### Calculated Young's modulus, bulk modulus and Poisson's ratio of crystals of two elements

For 8 crystals of two elements, the Young's modulus, bulk modulus and Poisson's ratio listed here come from calculations with revPBE+D3, carried out in SIESTA. The mean atomic mass shown alongside follows from the formula alone and is not a calculated result.

| crystal | Young's modulus (GPa) | bulk modulus (GPa) | mean atomic mass (u) | Poisson's ratio |
|---|---|---|---|---|
| MgF2 (Pbcn) | 111.3 | 88 | 20.77 | 0.29 |
| Na3P (I4/mmm) | 30.3 | 21 | 24.99 | 0.26 |
| MgCl2 (R-3m) | 38.3 | 25 | 31.74 | 0.24 |
| ZnF2 (Pbcn) | 64.9 | 101 | 34.46 | 0.39 |
| CaCl2 (fluorite) | 37.2 | 41 | 36.99 | 0.35 |
| MgBr2 (R-3m) | 41.0 | 28 | 61.37 | 0.25 |
| HgF2 (fluorite) | 74.6 | 119 | 79.53 | 0.40 |
| MgI2 (R-3m) | 35.1 | 23 | 92.70 | 0.25 |

Of all the crystals listed, HgF2 has the highest bulk modulus, namely 119 GPa, and Na3P the lowest, namely 21 GPa. As a rule, crystals with a higher bulk modulus here also have a higher Young's modulus, though the pattern is not without exceptions. The trend does not always hold. ZnF2 has a higher bulk modulus than MgF2 (101 GPa against 88 GPa), yet its Young's modulus is lower: 64.9 GPa compared with 111.3 GPa. The 3 crystals in the table that contain fluorine have a mean bulk modulus of 103 GPa, compared with 28 GPa for the rest. Replacing a single element with the next one down its group does not change the bulk modulus in one consistent direction: MgCl2 25 GPa, MgBr2 28 GPa, MgI2 23 GPa.